# Crystals that contain cadmium: volume per atom, shear modulus and elastic constant C44

The entries in the table are the volume per atom, shear modulus and elastic constant C44 of 10 crystals that contain cadmium, computed with PBEsol in VASP.

| crystal | volume per atom (Å³) | shear modulus (GPa) | C44 (GPa) |
|---|---|---|---|
| Zn3CdO4 (R-3m) | 10.530 | 60 | 58 |
| Mg3CdO4 (Pm-3m) | 10.615 | 90 | 99 |
| Cd2AgAu (Heusler) | 18.202 | 18 | 57 |
| CdS (NiAs type) | 20.084 | 16 | 8 |
| Hf2Cd (I4/mmm) | 20.911 | 46 | 69 |
| MgCd2AsP (P3m1) | 20.939 | 24 | 23 |
| Zn2CdBr4F2 (I4/mmm) | 24.397 | 15 | 8 |
| ZnCd2Se3 (I-4m2) | 26.185 | 18 | 26 |
| K2CdCl4 (I4/mmm) | 29.500 | 9 | 7 |
| Zn2CdTe3 (P6_3mc) | 29.965 | 19 | 16 |

The largest volume per atom in the table belongs to Zn2CdTe3 (29.965 Å³), the smallest to Zn3CdO4 (10.530 Å³). There is a general tendency in the table for the elastic constant C44 to be lower when the volume per atom is larger. The trend does not hold for ZnCd2Se3 and CdS. With 26.185 Å³, ZnCd2Se3 has the larger volume per atom (against 20.084 Å³ for CdS), but its elastic constant C44 is higher: 26 GPa against 8 GPa.